# Computed bulk modulus, minimum optical phonon frequency and shear modulus for a set of crystals that contain potassium

Listed below are 6 crystals that contain potassium and their bulk modulus, minimum optical phonon frequency and shear modulus, each computed in the chgnet package with CHGNet 0.3.0.

```
crystal,bulk modulus (GPa),min. optical phonon at Γ (cm⁻¹),shear modulus (GPa)
K2La2V3O10 (I4/mmm),70.1,30.7,27.7
K4HfCO6 (Imm2),34.9,48.8,11.7
KLaSn2O6 (P4/mmm),142.7,-108.6,63.6
KScSn2O6 (P4/mmm),162.2,-179.7,33.8
KZr2BiO6 (P4/mmm),152.8,-200.5,55.3
K4ZrCO6 (Imm2),33.2,51.9,11.3
```

The bulk moduli range from 33.2 GPa for K4ZrCO6 to 162.2 GPa for KScSn2O6. In general, the bulk modulus is lower where the minimum optical phonon frequency is higher. Compare KScSn2O6 and KZr2BiO6: the minimum optical phonon frequency is higher for KScSn2O6 (-179.7 cm⁻¹ against -200.5 cm⁻¹), whereas the bulk modulus of KScSn2O6 is higher (162.2 GPa against 152.8 GPa). This does not follow the tendency.

The phonon frequencies are tabulated with imaginary values given as negative numbers. Any negative value therefore means that the structure is not stable in this form.